This table covers 8 crystals of space group I-42d that contain sulfur. For each crystal it gives the density and lattice parameter a. The values come from calculations with PBEsol, run in Quantum ESPRESSO 7.5.

```
crystal  density (g/cm³)  a (Å)
CuInS2             4.861  5.478
SiS2               2.353  5.499
SnS2               3.666  5.748
AlCuS2             3.559  5.253
GeS2               3.230  5.589
LiAlS2             2.082  5.552
Mg2SeS             2.730  5.797
TiS2               2.557  5.405
```

Knowing the density of a crystal here says little about its lattice parameter a. Take SiS2 5.499 Å, GeS2 5.589 Å, SnS2 5.748 Å. These crystals differ in one element only, which moves down its group. The lattice parameter a rises every time. The lattice parameter a ranges from 5.253 Å for AlCuS2 to 5.797 Å for Mg2SeS.